### Density of states near the Fermi level, volume per atom and density of crystals that contain germanium

Below are 10 crystals that contain germanium with their density of states near the Fermi level, volume per atom and density, each calculated with PBEsol using GPAW.

```
crystal    structure  DOS within 0.2 eV of the Fermi level (states/eV per atom)  volume per atom (Å³)  density (g/cm³)
TlGe2AsN4        I-4                                                       0.68                13.839             7.21
Ta2NbGe6        C222                                                       0.39                15.843            10.37
ScTaSiGe      Pmc2_1                                                       0.24                16.456             8.24
Ge5C            P3m1                                                       0.09                19.241             5.40
Nb3Ge4Sn        Pmm2                                                       0.60                19.865             7.19
Ge4SnC         I-4m2                                                       0.25                20.505             5.69
Ge7Sn          P-43m                                                       0.04                24.348             5.35
LaGe2         I4/mmm                                                       0.51                25.651             6.13
Ge5SnPb4        Imm2                                                       0.14                30.802             7.07
GeSn5           P3m1                                                       0.09                32.617             5.65
```

Where the density is higher, the density of states near the Fermi level is mostly higher as well. ScTaSiGe runs against this: its density is higher than that of LaGe2 (8.24 g/cm³ against 6.13 g/cm³), but its density of states near the Fermi level is lower (0.24 states/eV per atom against 0.51 states/eV per atom).

The density of states near the Fermi level ranges from 0.04 states/eV per atom for Ge7Sn to 0.68 states/eV per atom for TlGe2AsN4. For Nb3Ge4Sn and Ge5SnPb4, the density is close (7.19 g/cm³, 7.07 g/cm³), while the density of states near the Fermi level is not (0.60 states/eV per atom, 0.14 states/eV per atom).